# Calculated estimated Vickers hardness and volume per atom of crystals of 5 elements

Listed below are 12 crystals of 5 elements with their estimated Vickers hardness and volume per atom. The values were calculated in MACE 0.3.16 at the MACE-MPA-0 level.

```
crystal               estimated Vickers hardness (GPa)  volume per atom (Å³)
Al2In4B2Sb7As (Amm2)                              2.89                28.932
AlGaIn2Sb3As (Amm2)                               3.18                31.438
AlGa2In2Sb3As2 (Cm)                               3.44                29.654
Ga2In4Sb2AsP3 (Cm)                                3.69                27.886
AlGa3InSbAs4 (Cm)                                 4.05                26.014
Al8In2Sb4AsP5 (Cm)                                4.49                25.168
Al8In2Sb2As3P5 (Cm)                               4.87                23.998
Al2GaIn2As2P3 (Pm)                                4.93                24.090
AlGa3In2As3P3 (Cm)                                4.99                24.036
Ga6In2SbAsP6 (P1)                                 5.31                23.637
AlGa3In2AsP5 (Cm)                                 5.40                23.151
AlGa2BP3N (Pm)                                    5.93                15.873
```

Crystals with a higher estimated Vickers hardness mostly had a smaller volume per atom. The tendency did not hold for AlGaIn2Sb3As and Al2In4B2Sb7As. AlGaIn2Sb3As had an estimated Vickers hardness of 3.18 GPa and a volume per atom of 31.438 Å³, while Al2In4B2Sb7As had 2.89 GPa and 28.932 Å³, so the higher estimated Vickers hardness came with the larger volume per atom. The estimated Vickers hardness ranged from 2.89 GPa for Al2In4B2Sb7As to 5.93 GPa for AlGa2BP3N.